For 6 point defects in crystals that contain titanium, the density of states near the Fermi level and maximum shift of a host atom were calculated with r2SCAN in VASP, and the results are collected below.

| crystal | crystal structure | defect | DOS within 0.4 eV of the Fermi level (states/eV per atom) | max. shift of a host atom (Å) |
|---|---|---|---|---|
| TiW2CN2 | P-6m2 | N-on-C antisite, cell of 24 atoms | 0.177 | 0.0 |
| TiMo3CN3 | P3m1 | Ti-on-Mo antisite (site 3 of 3), cell of 32 atoms | 0.335 | 0.0 |
| HfTi2CN2 | Imm2 | Ti-on-Hf antisite, cell of 30 atoms | 0.345 | 0.0 |
| HfTi3N4 | Pm-3m | Ti-on-Hf antisite, cell of 32 atoms | 0.408 | 0.0 |
| TiSb2 | I4/mcm | Sb-on-Ti antisite, cell of 24 atoms | 0.422 | 0.2 |
| TiH | rock salt | Ti vacancy, cell of 53 atoms | 0.757 | 0.1 |

The density of states near the Fermi level and the maximum shift of a host atom largely go together: a higher density of states near the Fermi level usually comes with a larger maximum shift of a host atom. The Ti vacancy in TiH and the Sb-on-Ti antisite in TiSb2 provide a counterexample. The density of states near the Fermi level of the Ti vacancy in TiH is higher (0.757 states/eV per atom against 0.422 states/eV per atom), but the maximum shift of a host atom of the Ti vacancy in TiH is smaller (0.1 Å against 0.2 Å). If we separate the 3 crystals that contain carbon from the rest, their mean density of states near the Fermi level is 0.286 states/eV per atom, compared with 0.529 states/eV per atom for the rest.